**Survey of surface energy and density of states near the Fermi level across films that contain nickel**

Listed below are the surface energy and density of states near the Fermi level of 7 films that contain nickel, as obtained from calculations at the vdW-DF-cx level with SIESTA.

```
crystal         crystal structure    film  surface energy (J/m²)  DOS within 0.2 eV of the Fermi level (states/eV per atom)
NiSi2(111)               fluorite  12.4 Å                  1.385                                                      0.329
NiGe(010)                    Pnma   6.9 Å                  1.871                                                      0.496
Al4Ni3(001)                  C2/m   4.5 Å                  1.891                                                      0.570
MnNi(110)               CsCl type   8.3 Å                  2.460                                                      0.620
HfCoNiSi2(100)              I-4m2   3.7 Å                  2.588                                                      0.603
NiPt(110)                  P4/mmm   9.5 Å                  2.787                                                      1.602
Co3Ni(110)                 P4/mmm   6.9 Å                  3.307                                                      1.260
```

The density of states near the Fermi level ranges from 0.329 states/eV per atom for NiSi2(111) to 1.602 states/eV per atom for NiPt(110). Crystals with a higher density of states near the Fermi level tend to have a higher surface energy as well, although the trend is not without exceptions. One departure from the trend concerns MnNi(110) and HfCoNiSi2(100). With 0.620 states/eV per atom against 0.603 states/eV per atom, MnNi(110) has the higher density of states near the Fermi level, but its surface energy (2.460 J/m²) is lower than that of HfCoNiSi2(100) (2.588 J/m²).